The table below lists density, volume per atom, density of states near the Fermi level and Fermi velocity for 8 crystals that contain indium, all calculated with SCAN in GPAW 26.7.0.

```json
[
  {"crystal": "InPt3 (Cu3Au type)", "density (g/cm³)": 18.460, "volume per atom (Å³)": 15.7, "DOS within 0.2 eV of the Fermi level (states/eV per atom)": 0.7, "mean Fermi velocity (×10⁵ m/s)": 4.101},
  {"crystal": "ZrInNi2 (Heusler)", "density (g/cm³)": 8.845, "volume per atom (Å³)": 15.2, "DOS within 0.2 eV of the Fermi level (states/eV per atom)": 0.8, "mean Fermi velocity (×10⁵ m/s)": 3.612},
  {"crystal": "InTe (rock salt)", "density (g/cm³)": 6.797, "volume per atom (Å³)": 29.6, "DOS within 0.2 eV of the Fermi level (states/eV per atom)": 0.4, "mean Fermi velocity (×10⁵ m/s)": 10.255},
  {"crystal": "GaInTe2 (R-3m)", "density (g/cm³)": 6.729, "volume per atom (Å³)": 27.1, "DOS within 0.2 eV of the Fermi level (states/eV per atom)": 0.4, "mean Fermi velocity (×10⁵ m/s)": 9.484},
  {"crystal": "Li2InPd (F-43m)", "density (g/cm³)": 6.189, "volume per atom (Å³)": 15.8, "DOS within 0.2 eV of the Fermi level (states/eV per atom)": 0.3, "mean Fermi velocity (×10⁵ m/s)": 9.372},
  {"crystal": "CaIn (CsCl type)", "density (g/cm³)": 4.601, "volume per atom (Å³)": 28.0, "DOS within 0.2 eV of the Fermi level (states/eV per atom)": 0.4, "mean Fermi velocity (×10⁵ m/s)": 9.640},
  {"crystal": "Mg3In (Cu3Au type)", "density (g/cm³)": 3.536, "volume per atom (Å³)": 22.0, "DOS within 0.2 eV of the Fermi level (states/eV per atom)": 0.4, "mean Fermi velocity (×10⁵ m/s)": 10.668},
  {"crystal": "Li3In (Fm-3m)", "density (g/cm³)": 3.107, "volume per atom (Å³)": 18.1, "DOS within 0.2 eV of the Fermi level (states/eV per atom)": 0.4, "mean Fermi velocity (×10⁵ m/s)": 8.903}
]
```

Mg3In comes out on top for Fermi velocity with 10.668 ×10⁵ m/s, while ZrInNi2 sits at the bottom with 3.612 ×10⁵ m/s. In most cases a larger volume per atom goes along with a higher Fermi velocity. CaIn goes against this: its volume per atom is larger than that of Mg3In (28.0 Å³ against 22.0 Å³), yet its Fermi velocity is lower (9.640 ×10⁵ m/s against 10.668 ×10⁵ m/s).